### Volume per atom and elastic constant C44 of crystals of three elements

The following table gives the volume per atom and elastic constant C44 for 13 crystals of three elements. The values are results of SevenNet-l3i5+D3(BJ) calculations run in SevenNet 0.13.0.

```
crystal   structure  volume per atom (Å³)  C44 (GPa)
InAlSb2       I-42d                 31.87         19
BiSb3S6         R3m                 23.51         30
GePbBr6        P312                 33.75          2
Sr2I3Br        P3m1                 41.97          5
MgSnO2         I4mm                 16.78          8
Ba3Ta2O8       R-3m                 17.75         20
LuScO3         R-3c                 13.09         53
Al5GaN6        P31m                 10.58        104
NaAsSe2        R-3m                 22.70         22
Ga3InTe4       P3m1                 30.99          8
AlIn3N4        P3m1                 14.39         49
AlAgS2        I-42d                 20.90         12
ZnPbP2        I-42d                 23.98         31
```

The data suggest an inverse link between volume per atom and elastic constant C44, in the sense that a lower elastic constant C44 is mostly found together with a larger volume per atom. The trend does not hold for all pairs. The volume per atom of ZnPbP2 is larger than that of MgSnO2 (23.98 Å³ against 16.78 Å³), but its elastic constant C44 is higher (31 GPa against 8 GPa). Averaged over the 4 crystals that contain aluminium, the elastic constant C44 is 46 GPa. The average for the other crystals is 20 GPa. Among the entries, Al5GaN6 has the highest elastic constant C44, at 104 GPa, and GePbBr6 has the lowest elastic constant C44, at 2 GPa.